Sheets that contain tin: energy above the bulk and mean nearest-neighbour distance

The table lists energy above the bulk and mean nearest-neighbour distance for 13 sheets that contain tin. All values were calculated with PET-OMat-S+D3(BJ) in UPET.

```
crystal              form  energy above the bulk (J/m²)  mean nearest-neighbour distance (Å)
PtSnSe2S2        3 layers                         0.508                               2.4779
Pt3SnS8      single layer                         0.491                               2.4094
GeSn2Se6         2 layers                         0.400                               2.6477
Hf2Sn2Se5S3      2 layers                         0.387                               2.6190
Zr2HfSnS8    single layer                         0.382                               2.5434
SnO          single layer                         0.370                               2.1446
Sn3Se5S      single layer                         0.356                               2.6696
TiSn3SeS7    single layer                         0.347                               2.5109
Sn3Se4S2     single layer                         0.344                               2.6533
HfSn3Se4S4   single layer                         0.334                               2.6198
HfSn2S6      single layer                         0.329                               2.5700
CdSnS2       single layer                         0.321                               2.5546
SiSnSe2S2    single layer                         0.317                               2.4370
```

No clear trend connects energy above the bulk with mean nearest-neighbour distance for these crystals. For mean nearest-neighbour distance, the top value is 2.6696 Å, for Sn3Se5S. The bottom value is 2.1446 Å, for SnO.